Formation energy, mean nearest-neighbour distance and density of crystals of space group P4/nmm

Below you'll find 19 crystals of space group P4/nmm with their formation energy, mean nearest-neighbour distance and density. These are calculated values. The method was PET-OMat-S, run in UPET 0.3.1. Unlike the other columns, the mean atomic mass is fixed by the formula.

| crystal | mean atomic mass (u) | formation energy (eV/atom) | mean nearest-neighbour distance (Å) | density (g/cm³) |
|---|---|---|---|---|
| KLiTe | 57.88 | −1.091 | 3.100 | 3.158 |
| LiBeSb | 45.90 | −0.219 | 2.648 | 4.243 |
| Sc2Sb | 70.56 | −0.774 | 2.971 | 5.003 |
| SrZn2As2 | 73.64 | −0.489 | 2.730 | 5.578 |
| ZrCuSi2 | 52.73 | −0.520 | 2.558 | 5.633 |
| ScPdC2 | 43.85 | −0.106 | 1.784 | 5.988 |
| LaVBN | 53.67 | −0.818 | 1.977 | 6.289 |
| Ti2NiCu | 54.49 | −0.245 | 2.546 | 6.498 |
| ZrCuGe2 | 75.01 | −0.486 | 2.625 | 7.443 |
| SmSbTe | 133.24 | −1.154 | 3.158 | 7.520 |
| MnFeAs | 61.90 | −0.172 | 2.439 | 7.536 |
| FeCo | 57.39 | 0.045 | 2.456 | 8.398 |
| Co2As | 64.26 | −0.118 | 2.293 | 8.650 |
| CoCu4Ag2Rh | 78.97 | 0.213 | 2.622 | 9.661 |
| CoRuAs | 78.31 | −0.071 | 2.361 | 9.811 |
| AgMo | 101.91 | 0.409 | 2.704 | 9.863 |
| ZrTl | 147.80 | 0.070 | 3.036 | 10.118 |
| CePt2Si2 | 117.29 | −1.095 | 2.599 | 10.944 |
| NiIrGe | 107.85 | −0.164 | 2.403 | 13.244 |

The density of NiIrGe is the highest here, 13.244 g/cm³. The density of KLiTe is the lowest, 3.158 g/cm³. Crystals with a higher density mostly have a higher mean atomic mass as well. It is a tendency, not a strict rule. Against this, ScPdC2 has a higher density than KLiTe (5.988 g/cm³ against 3.158 g/cm³). Its mean atomic mass, 43.85 u, is lower than that of KLiTe, 57.88 u. You might expect KLiTe to be denser, given its heavier atoms. It is not. Its volume per atom is 30.43 Å³, while that of ScPdC2 is 12.16 Å³. Density is mass over that volume, and the larger volume wins out. Ti2NiCu and Sc2Sb form a further exception. Ti2NiCu has 6.498 g/cm³ for its density and Sc2Sb has 5.003 g/cm³, so the density of Ti2NiCu is higher. Even so, Ti2NiCu has a mean atomic mass of 54.49 u, which is lower than the 70.56 u of Sc2Sb. The atoms of Sc2Sb are heavier than those of Ti2NiCu. Even so, Sc2Sb is less dense. Each atom in Sc2Sb has 23.42 Å³ of space, against 13.93 Å³ in Ti2NiCu. Since density is mean atomic mass divided by volume per atom, the extra room outweighs the extra mass. For the 3 crystals that contain antimony, I get a mean density of 5.589 g/cm³. The remaining ones give 8.051 g/cm³.